# Table of density of states near the Fermi level, lattice parameter a and bulk modulus for crystals of space group P3m1 that contain sulfur

For 8 crystals of space group P3m1 that contain sulfur, we calculated the density of states near the Fermi level, lattice parameter a and bulk modulus with PBE+D3(BJ), using the unnamed code, and collect the results in the following table.

```
crystal    DOS within 0.2 eV of the Fermi level (states/eV per atom)  a (Å)  bulk modulus (GPa)
Ge2Se3S                                                        0.214   3.55               38.78
Ti2Se3S                                                        0.294   3.45               43.30
HfTaSeS3                                                       0.368   3.49               43.66
Re2TeSe2S                                                      0.751   3.24               50.51
ScInGeS                                                        0.211   4.39               52.43
ReMoSe2S2                                                      0.472   3.18               55.80
TaWSe3S                                                        0.443   3.32               56.47
ReWTeS3                                                        0.348   3.17               62.04
```

Looking down the table, one sees that the lattice parameter a mostly runs opposite to the density of states near the Fermi level: crystals with a higher density of states near the Fermi level usually have a smaller lattice parameter a. Re2TeSe2S is an exception to this trend: its density of states near the Fermi level is higher than that of ReWTeS3 (0.751 states/eV per atom against 0.348 states/eV per atom), yet its lattice parameter a is larger (3.24 Å against 3.17 Å). Although the density of states near the Fermi level of Ge2Se3S (0.214 states/eV per atom) is close to that of ScInGeS (0.211 states/eV per atom), the two differ clearly in lattice parameter a, with 3.55 Å and 4.39 Å. The density of states near the Fermi level ranges from 0.211 states/eV per atom for ScInGeS to 0.751 states/eV per atom for Re2TeSe2S.